Data brief on crystals that contain selenium: mean nearest-neighbour distance and bulk modulus

The table lists 10 crystals that contain selenium with their mean nearest-neighbour distance and bulk modulus. I calculated all values with Stillinger-Weber in LAMMPS 22 Jul 2025.

```
crystal         structure  mean nearest-neighbour distance (Å)  bulk modulus (GPa)
Hg4Te2SeS            Aem2                                 2.63                49.8
Zn3CdTe3Se           Pmm2                                 2.57                54.5
Zn2Hg2SeS3             Pm                                 2.42                72.0
Cd3HgTe3Se            R3m                                 2.73                45.0
ZnCd6Te6Se             Cm                                 2.71                45.5
Zn4Hg2Te4SeS           C2                                 2.55                57.7
Zn3Cd2Te4Se          Imm2                                 2.65                50.7
Zn3CdHg2Te3Se3       P31m                                 2.59                55.6
Zn5Hg2SeS6            R3m                                 2.38                81.4
Zn2Hg2SeS3           Pmm2                                 2.42                70.2
```

Where the bulk modulus is higher, the mean nearest-neighbour distance is usually smaller. Zn3Cd2Te4Se and Hg4Te2SeS do not fit the tendency. With 50.7 GPa against 49.8 GPa, Zn3Cd2Te4Se has the higher bulk modulus, while its mean nearest-neighbour distance of 2.65 Å is larger than the 2.63 Å of Hg4Te2SeS. The 7 crystals that contain tellurium have a mean bulk modulus of 51.3 GPa. The others average 74.5 GPa.